**Mean nearest-neighbour distance, band gap and electron affinity of films with (100) faces, calculated values**

For 8 films with (100) faces, the mean nearest-neighbour distance, band gap and electron affinity listed here were obtained from calculations with PBEsol, carried out in the unnamed plane-wave code.

```
crystal          crystal structure    film  mean nearest-neighbour distance (Å)  band gap (eV)  electron affinity (eV)
AlIn4As3P2(100)              I-4m2   6.3 Å                                2.532          0.328                     4.7
CaCu2O3(100)                  Pmmn   4.1 Å                                1.892          0.292                     4.5
MgNb2S4(100)                  Pnnm   5.7 Å                                2.431          0.422                     3.8
AgSbS(100)                    Pnma  12.3 Å                                2.445          0.211                     4.4
TaCrO4(100)                 Pmn2_1   6.1 Å                                1.820          0.387                     4.8
Li2ScInO4(100)               I-4m2  10.6 Å                                2.100          2.619                     2.7
PbClF(100)                  P4/nmm   6.1 Å                                2.579          3.280                     3.0
AlGa4Bi5(100)                 Imm2   4.5 Å                                2.708          0.671                     3.8
```

Of the crystals in the table, PbClF(100) has the largest band gap, at 3.280 eV, and AgSbS(100) the smallest, at 0.211 eV. Crystals with a larger band gap tend, on the whole, to have a smaller electron affinity. An exception is found in TaCrO4(100) and AgSbS(100). The band gap of TaCrO4(100) is larger (0.387 eV against 0.211 eV), but its electron affinity, at 4.8 eV, is larger than that of AgSbS(100), at 4.4 eV.